# Crystals that contain titanium: shear modulus and elastic constant C13

For 12 crystals that contain titanium, the table gives the shear modulus and elastic constant C13, as calculated with SevenNet-l3i5 in SevenNet 0.13.0. The mean atomic mass follows directly from the formula and was not calculated.

\begin{tabular}{lrrrr}
\hline
crystal & structure & shear modulus (GPa) & mean atomic mass (u) & C13 (GPa) \\
\hline
TiCrNi2Sb2 & R3m & 46.67 & 76.8 & 99 \\
Ti2Ga2GeSn & P4mm & 28.58 & 71.1 & 68 \\
ZrTiPb2O6 & P4/mmm & 78.17 & 64.9 & 99 \\
TiCo6SiGe5 & P-6m2 & 68.36 & 61.0 & 116 \\
HfTi2C3 & I4/mmm & 171.00 & 51.7 & 108 \\
BaSr2Ti3O9 & P-3m1 & 98.81 & 40.0 & 96 \\
Sr2Ti2O5 & P4/mmm & 64.44 & 39.0 & 59 \\
Ti2NbN3 & P-3m1 & 116.04 & 38.4 & 223 \\
Ti3V3Al2C4 & P3m1 & 79.86 & 33.2 & 99 \\
TiVO4 & P-42\_1m & 80.48 & 27.1 & 185 \\
TiSiO4 & R-3m & 25.44 & 23.3 & 82 \\
TiSiO4 & I4\_1md & 120.35 & 23.3 & 182 \\
\hline
\end{tabular}

The elastic constant C13 tends to be higher where the shear modulus is higher. BaSr2Ti3O9 and TiCo6SiGe5 go against this. BaSr2Ti3O9 has the higher shear modulus (98.81 GPa against 68.36 GPa), yet its elastic constant C13 is lower: 96 GPa against 116 GPa.

Ti3V3Al2C4 and TiVO4 have nearly the same shear modulus (79.86 GPa and 80.48 GPa) but clearly different elastic constants C13: 99 GPa and 185 GPa. Range of the elastic constant C13: from 59 GPa for Sr2Ti2O5 to 223 GPa for Ti2NbN3.